# Maximum shift of a host atom and gap between filled and empty levels of point defects in crystals that contain oxygen

Using PBEsol in VASP, we computed the maximum shift of a host atom and gap between filled and empty levels of 6 point defects in crystals that contain oxygen. The table summarizes what came out.

```
crystal,crystal structure,defect,max. shift of a host atom (Å),gap between filled and empty levels (eV)
GeO2,P4_2/mnm,"Li interstitial, cell of 25 atoms",0.168,0.00
GeSnO4,P-42_1m,"H interstitial, cell of 25 atoms",0.288,0.00
Ba4Ta2O9,P6_3/m,"Ba vacancy (site 1 of 3), cell of 29 atoms",0.227,0.00
Ta2O5,Cmmm,"Li interstitial, cell of 29 atoms",0.106,0.00
LaNbO4,C2/c,"Nb interstitial, cell of 25 atoms",0.313,0.09
La2O3,P-3m1,"O vacancy (4-fold site), cell of 29 atoms",0.119,0.46
```

Knowing the maximum shift of a host atom of a crystal in this set does not tell you much about its gap between filled and empty levels. Of the crystals listed, the Nb interstitial in LaNbO4 has the largest maximum shift of a host atom (0.313 Å) and the Li interstitial in Ta2O5 has the smallest maximum shift of a host atom (0.106 Å).